## Table of density, formation energy and mean nearest-neighbour distance for crystals that contain indium

GPAW was used with WC to calculate density, formation energy and mean nearest-neighbour distance. The calculations cover 16 crystals that contain indium. The table below gives the results. The column for mean atomic mass does not come from the calculations. It is derived from the formula of each crystal.

```
crystal         structure  density (g/cm³)  formation energy (eV/atom)  mean atomic mass (u)  mean nearest-neighbour distance (Å)
InBi          zinc blende              7.1                      0.0439                   162                                2.902
Y2AlInN4             Pmm2              6.3                     -1.0744                    47                                2.240
InSiCN               P3m1              5.6                     -0.0896                    42                                1.899
YInN2                R-3m              7.2                     -0.8565                    58                                2.372
Ga2In2SbP3           Cmm2              4.9                     -0.1902                    73                                2.474
In3AgAs2Se2         P-4m2              5.7                     -0.2764                    95                                2.618
ScGa2InO6           P-3m1              5.7                     -2.2570                    40                                1.995
GaIn3SbP3             R3m              5.0                     -0.1652                    79                                2.496
InCuSe2             P-4m2              5.8                     -0.4112                    84                                2.455
GaInCdSiAs4           I-4              5.3                     -0.1718                    78                                2.447
In2CdSe4            P-42m              5.6                     -0.5340                    94                                2.610
Na3In               Fm-3m              2.6                     -0.0450                    46                                3.346
InAgSn2             P-6m2              7.5                      0.0424                   115                                2.884
InN              wurtzite              6.9                      0.0084                    64                                2.155
AlIn2Sb2As          I-4m2              5.2                     -0.1298                    96                                2.661
InAuSn       half-Heusler              9.9                     -0.2216                   144                                2.862
```

Of all crystals in the table, Na3In has the largest mean nearest-neighbour distance, with 3.346 Å. InSiCN has the smallest, with 1.899 Å. Crystals with a larger mean nearest-neighbour distance mostly have a higher mean atomic mass as well. The tendency does not hold for every pair. For Na3In, the mean nearest-neighbour distance is larger than for InCuSe2 (3.346 Å and 2.455 Å), but the mean atomic mass is lower (46 u and 84 u).